For 12 crystals of space group P6/mmm we calculated the density and mean nearest-neighbour distance with AM05, using VASP, and the results are collected in the table below. The mean atomic mass listed in the table is taken from the formula rather than from the calculations.

```
crystal  density (g/cm³)  mean atomic mass (u)  mean nearest-neighbour distance (Å)
Hg                  13.3                200.59                                 3.07
YPt5                16.7                177.38                                 2.71
LaGa2                6.7                 92.79                                 2.74
MoGe                 7.9                 84.29                                 2.65
YGa2                 6.3                 76.12                                 2.65
LaCu5                8.3                 76.11                                 2.58
LaCo5                8.8                 72.26                                 2.49
YZn5                 7.1                 69.30                                 2.63
HfB2                11.4                 66.70                                 2.03
Ti                   4.8                 47.87                                 2.67
LaH2F                3.8                 39.98                                 2.35
Li3N                 1.3                  8.71                                 2.02
```

On the whole, crystals with a larger mean nearest-neighbour distance also tend to have a higher mean atomic mass, although the trend is not without exceptions. Ti and LaCu5 go against this tendency: with a mean nearest-neighbour distance of 2.67 Å, Ti exceeds LaCu5 (2.58 Å) in this respect, yet its mean atomic mass, 47.87 u, is lower than that of LaCu5, 76.11 u. YPt5 and LaGa2 have nearly the same mean nearest-neighbour distance (2.71 Å and 2.74 Å), yet their mean atomic mass differs clearly, 177.38 u against 92.79 u. Across the table, the mean nearest-neighbour distance ranges from 2.02 Å for Li3N to 3.07 Å for Hg.